Data for point defects in crystals that contain zinc: substitution energy and change in volume per atom

Calculations with r2SCAN in VASP 6.6.1 were performed for 11 point defects in crystals that contain zinc, and the resulting substitution energy and change in volume per atom are collected in the table below.

| crystal | crystal structure | defect | substitution energy (eV) | change in volume (%) |
|---|---|---|---|---|
| Zn6SeS5 | P3m1 | As-doped, cell of 48 atoms | 2.6 | 0.539 |
| Zn2CdSe3 | P3m1 | Ga-doped, cell of 24 atoms | 1.4 | 1.859 |
| Mg2Zn2Se3S | P3m1 | P-doped, cell of 32 atoms | 3.4 | 0.620 |
| MgZnO2 | P3m1 | Ag-doped, cell of 36 atoms | 6.8 | 1.723 |
| MgZn2O3 | P3m1 | Ga-doped, cell of 24 atoms | 0.3 | 1.065 |
| MgZn3O4 | Pm-3m | N-doped, cell of 32 atoms | 5.0 | 0.057 |
| Zn2SeS | P6_3mc | Ga-doped, cell of 32 atoms | 1.8 | 1.381 |
| Ca3Zn2Cu2P4 | P-3m1 | Sb-doped, cell of 33 atoms | 1.0 | 2.748 |
| ZnO | zinc blende | Pd-doped, cell of 32 atoms | 4.5 | 1.504 |
| ZnS | wurtzite | Br-doped, cell of 36 atoms | 2.5 | 2.947 |
| BaZnSbF | P4/nmm | Li-doped, cell of 32 atoms | -0.9 | 0.246 |

The change in volume per atom ranges from 0.057 % for N-doped MgZn3O4 to 2.947 % for Br-doped ZnS. Within this table, the substitution energy gives no clear indication of the change in volume per atom.

All defects were treated as neutral. Their energies are given for atoms exchanged with the pure elements.